## Computed elastic constant C44, bulk modulus, elastic constant C13 and maximum zone-centre phonon frequency without LO shift for a set of crystals of space group P4mm that contain platinum

For 12 crystals of space group P4mm that contain platinum, the elastic constant C44, bulk modulus, elastic constant C13 and maximum zone-centre phonon frequency without LO shift were calculated with PET-OMat-S, using UPET 0.3.1. The results are gathered in the table below.

| crystal | C44 (GPa) | bulk modulus (GPa) | C13 (GPa) | max. phonon at Γ, no LO shift (cm⁻¹) |
|---|---|---|---|---|
| Co3Pd3Pt2 | 95.8 | 171.4 | 135.0 | 233 |
| TaFeNiPt | 115.2 | 192.8 | 161.3 | 234 |
| Mn3Co3Pt2 | 100.9 | 148.6 | 119.6 | 252 |
| MnFe4Ni3Pt2 | 116.0 | 182.6 | 157.0 | 266 |
| Fe5Ni2Pd2Pt | 125.0 | 148.5 | 105.2 | 267 |
| MnFe6PdPt2 | 98.4 | 172.9 | 151.0 | 268 |
| MnFeNi9Pt | 122.8 | 185.2 | 148.7 | 278 |
| MnFe2Co5Pt2 | 122.9 | 179.3 | 158.6 | 283 |
| Al3AgPtRh | 64.9 | 138.1 | 118.9 | 332 |
| Al2Ni2PtRu | 128.6 | 188.6 | 178.0 | 335 |
| TiAlCoPt | 77.3 | 148.4 | 139.1 | 348 |
| Al3CoAgPt | 60.3 | 132.8 | 116.0 | 350 |

The bulk modulus of TaFeNiPt, 192.8 GPa, is the highest in the table, while that of Al3CoAgPt, 132.8 GPa, is the lowest. Crystals with a higher elastic constant C13 tend to have a higher bulk modulus as well. We should not read too much into this tendency. For MnFe2Co5Pt2 the elastic constant C13 is 158.6 GPa and for MnFeNi9Pt it is 148.7 GPa, so MnFe2Co5Pt2 has the higher elastic constant C13. Its bulk modulus, however, is lower, at 179.3 GPa against 185.2 GPa. The 5 crystals that contain nickel have a mean bulk modulus of 179.5 GPa, while the others average 155.9 GPa. Whether all of these crystals can be made is a question that calculations of this kind leave open, and some of them exist only on paper.